**Table of band gaps for crystals of space group P6_3/mmc**

The table lists the band gaps of 11 crystals of space group P6_3/mmc, calculated with HSE06 in VASP. Relaxation of the crystal structures was done first, with r2SCAN. The mean atomic mass is not a calculated result but follows from the formula.

| crystal | band gap (eV) | mean atomic mass (u) |
|---|---|---|
| SrO | 4.0 | 52 |
| LiAlS2 | 2.9 | 25 |
| AlAuO2 | 1.8 | 64 |
| Li3Sb | 1.0 | 36 |
| Na3Sb | 1.0 | 48 |
| K3Sb | 1.0 | 60 |
| ZnWN2 | 1.0 | 69 |
| SnTe | 0.8 | 123 |
| MgCrN2 | 0.6 | 26 |
| BaRuO3 | 0.0 | 57 |
| Ti3Al | 0.0 | 43 |

No clear link between the mean atomic mass and the band gap appears in these data.